Lattice parameter c and shear modulus of crystals of space group C2/m that contain bromine

This memo covers 7 crystals of space group C2/m that contain bromine. Their lattice parameter c and shear modulus come from MACE-MPA-0+D3(BJ) calculations run in MACE and are given in the table that follows.

```
crystal    c (Å)  shear modulus (GPa)
NbSeSBr2    6.80                 20.7
Na5Br2Cl3   9.04                 15.1
Mg2BrCl3    8.66                 11.8
LiAsBr4     6.64                  9.8
RbK5Br6     8.10                  8.1
AgAsBr4     7.08                  7.7
LiBiBr4     6.93                  7.1
```

Of the crystals listed, NbSeSBr2 has the highest shear modulus (20.7 GPa) and LiBiBr4 has the lowest shear modulus (7.1 GPa). No clear trend links lattice parameter c to shear modulus in this set of crystals.